**Surface energy, band gap and ionisation energy computed for films with (0001) faces**

This table lists the surface energy, band gap and ionisation energy of 8 films with (0001) faces, calculated with PBE+D3(BJ) in CP2K 2026.2.

```
crystal       crystal structure    film  surface energy (J/m²)  band gap (eV)  ionisation energy (eV)
SiO2(0001)               P3_221   9.1 Å                    2.4          3.936                    8.59
Ge3N4(0001)              P6_3/m   6.2 Å                    2.1          1.036                    6.27
SnO2(0001)               P3_121  10.4 Å                    1.0          1.539                    7.21
Te(0001)                 P3_121   6.0 Å                    0.4          0.606                    5.50
In2O3(0001)                R-3c   4.9 Å                    1.4          1.120                    5.71
GeO2(0001)               P3_121  11.6 Å                    0.8          3.490                    8.22
Si3N4(0001)              P6_3/m   5.9 Å                    3.0          2.534                    6.37
AlGaO3(0001)                R-3   8.8 Å                    1.4          3.526                    6.61
```

The ionisation energy and the band gap broadly increase together: where the ionisation energy is higher, the band gap is usually larger. Ge3N4(0001) and In2O3(0001) run against the tendency: with an ionisation energy of 6.27 eV against 5.71 eV, Ge3N4(0001) has the higher ionisation energy, whereas its band gap, 1.036 eV against 1.120 eV, is smaller.